### Computed outward shift of the neighbours, density of states near the Fermi level, maximum shift of a host atom and defect formation energy for point defects in crystals that contain magnesium

Here are outward shift of the neighbours, density of states near the Fermi level, maximum shift of a host atom and defect formation energy of 9 point defects in crystals that contain magnesium. Every number comes from a PBEsol calculation in VASP.

| crystal | crystal structure | defect | mean outward shift of neighbours (Å) | DOS within 0.4 eV of the Fermi level (states/eV per atom) | max. shift of a host atom (Å) | defect formation energy (eV) |
|---|---|---|---|---|---|---|
| MgZn | P6_3/mmc | Zn vacancy, cell of 35 atoms | -0.141 | 0.31 | 0.3 | 0.441 |
| Mg14AgSb | P-6m2 | Mg vacancy (next to 10 Mg and 2 Sb), cell of 31 atoms | -0.047 | 0.42 | 0.1 | 0.649 |
| Mg2GaNi3 | R-3m | Ga vacancy, cell of 23 atoms | -0.021 | 0.67 | 0.1 | 2.804 |
| Mg2Sc | P6_3/mmc | Sc vacancy, cell of 23 atoms | -0.021 | 1.06 | 0.0 | 1.800 |
| MgNiH2 | P4/mmm | H vacancy, +1% biaxial strain in the (001) plane, cell of 31 atoms | -0.007 | 0.18 | 0.1 | 0.283 |
| Y2Mg | R32 | Mg vacancy, cell of 23 atoms | 0.010 | 1.33 | 0.1 | 1.628 |
| LiMgPt4 | P-6 | Mg-on-Li antisite, cell of 36 atoms | 0.021 | 0.51 | 0.1 | -0.338 |
| MgPd | CsCl type | Mg-on-Pd antisite, cell of 32 atoms | 0.104 | 0.37 | 0.1 | 0.029 |
| MgPbSeC | R3m | Se-on-C antisite, cell of 28 atoms | 0.328 | 0.23 | 0.4 | -5.325 |

The highest defect formation energy in the table belongs to the Ga vacancy in Mg2GaNi3 (2.804 eV), the lowest to the Se-on-C antisite in MgPbSeC (-5.325 eV). Crystals with a higher defect formation energy tend to have a higher density of states near the Fermi level as well, though not without exceptions. The tendency breaks for the Zn vacancy in MgZn and the Mg-on-Li antisite in LiMgPt4. Although the defect formation energy of the Zn vacancy in MgZn (0.441 eV) is higher than that of the Mg-on-Li antisite in LiMgPt4 (-0.338 eV), the density of states near the Fermi level of the Zn vacancy in MgZn (0.31 states/eV per atom) is lower than that of the Mg-on-Li antisite in LiMgPt4 (0.51 states/eV per atom).

Defect energies are for neutral defects, with atoms exchanged with the pure elements.